We use VASP to calculate, with r2SCAN+rVV10, the change in volume per atom and distance to the site's neighbours of 9 point defects in crystals that contain mercury. The table collects the results.

| crystal | crystal structure | defect | change in volume (%) | mean distance to neighbours (Å) |
|---|---|---|---|---|
| Cd4HgTe5 | R3m | Sb-doped, cell of 30 atoms | 1.564 | 3.05 |
| Cd3HgTe4 | R3m | Cl-doped, cell of 32 atoms | 0.329 | 2.88 |
| HgCdSe2 | P-4m2 | 25% Bi | 6.385 | 2.83 |
| HgAl2Se4 | C2 | 25% Sn, +3% biaxial strain in the (110) plane | 2.675 | 2.69 |
| HgPbS2 | R3m | 25% As | 0.711 | 2.66 |
| ZnHg3Te4 | P-4m2 | 16.7% Cu | −4.808 | 2.55 |
| HgSe | P3_221 | Pt-doped, cell of 24 atoms | −3.273 | 2.47 |
| ZnCdHgS3 | C2 | Ga-doped, cell of 24 atoms | −0.302 | 2.32 |
| HgCN2 | P2_1/c | 25% Zn | −7.827 | 2.07 |

Where the distance to the site's neighbours is larger, the change in volume per atom tends to be larger too. The tendency fails for Sb-doped Cd4HgTe5 against HgCdSe2 with 25% Bi: the distance to the site's neighbours of Sb-doped Cd4HgTe5 is larger (3.05 Å versus 2.83 Å), and still its change in volume per atom is smaller (1.564 % versus 6.385 %). The distance to the site's neighbours ranges from 2.07 Å for HgCN2 with 25% Zn to 3.05 Å for Sb-doped Cd4HgTe5.